# Density of states near the Fermi level, degree of spin polarisation near the Fermi level and net spin moment per atom of crystals that contain phosphorus

This table holds density of states near the Fermi level, degree of spin polarisation near the Fermi level and net spin moment per atom of 6 crystals that contain phosphorus. Each value is a WC result from SIESTA. The crystal structures were relaxed beforehand with PBEsol.

| crystal | structure | DOS within 0.2 eV of the Fermi level (states/eV per atom) | degree of spin polarisation (%) | net moment per atom (μB) |
|---|---|---|---|---|
| SrCo2P2 | I4/mmm | 0.714 | 29 | 0.127 |
| VMnAsP | P3m1 | 0.674 | 7 | 0.425 |
| Mn3Ni3AsP2 | P-6 | 0.648 | 55 | 0.784 |
| Mn3Co3AsP2 | P-6 | 0.532 | 59 | 1.025 |
| Mn3Pd3AsP2 | P-6 | 0.650 | 19 | 1.156 |
| Mn3Ru3AsP2 | P-6 | 0.548 | 11 | 1.281 |

- As a rule, where the density of states near the Fermi level is higher, the net spin moment per atom is smaller.
- Against the trend, Mn3Pd3AsP2 has a higher density of states near the Fermi level than Mn3Ni3AsP2, 0.650 states/eV per atom against 0.648 states/eV per atom, and a net spin moment per atom that is larger, 1.156 μB against 0.784 μB.
- Of all entries, SrCo2P2 shows the highest density of states near the Fermi level (0.714 states/eV per atom) and Mn3Co3AsP2 the lowest (0.532 states/eV per atom).